Calculated elastic constant C12, density and elastic constant C11 of crystals of two elements

The table below gives calculated elastic constant C12, density and elastic constant C11 for 10 crystals of two elements, obtained with optB88-vdW as implemented in VASP. The mean atomic mass is not a calculated result. It follows directly from the chemical formula.

| crystal | structure | mean atomic mass (u) | C12 (GPa) | density (g/cm³) | C11 (GPa) |
|---|---|---|---|---|---|
| FeIr3 | Cu3Au type | 158 | 193 | 18.646 | 426.39 |
| NbIr3 | Cu3Au type | 167 | 213 | 18.221 | 513.82 |
| AgAu3 | Cu3Au type | 175 | 123 | 16.267 | 149.49 |
| NbRe2 | I4/mmm | 155 | 223 | 16.017 | 448.45 |
| MgAu | CsCl type | 111 | 75 | 10.309 | 107.54 |
| AuSb2 | fluorite | 147 | 67 | 8.933 | 80.99 |
| TiNi3 | Cu3Au type | 56 | 148 | 7.969 | 286.88 |
| Al3Co2 | P-3m1 | 40 | 99 | 4.858 | 239.95 |
| Al2Co | antifluorite | 38 | 80 | 4.170 | 189.30 |
| Li2Te | antifluorite | 47 | 16 | 3.400 | 47.53 |

The highest elastic constant C12 in the table belongs to NbRe2 (223 GPa), and the lowest to Li2Te (16 GPa). On the whole, elastic constant C11 and elastic constant C12 rise together: where the elastic constant C11 is higher, the elastic constant C12 tends to be higher as well. One counter-example is NbIr3, whose elastic constant C11 of 513.82 GPa is higher than the 448.45 GPa of NbRe2. Even so, its elastic constant C12 is lower, at 213 GPa compared with 223 GPa.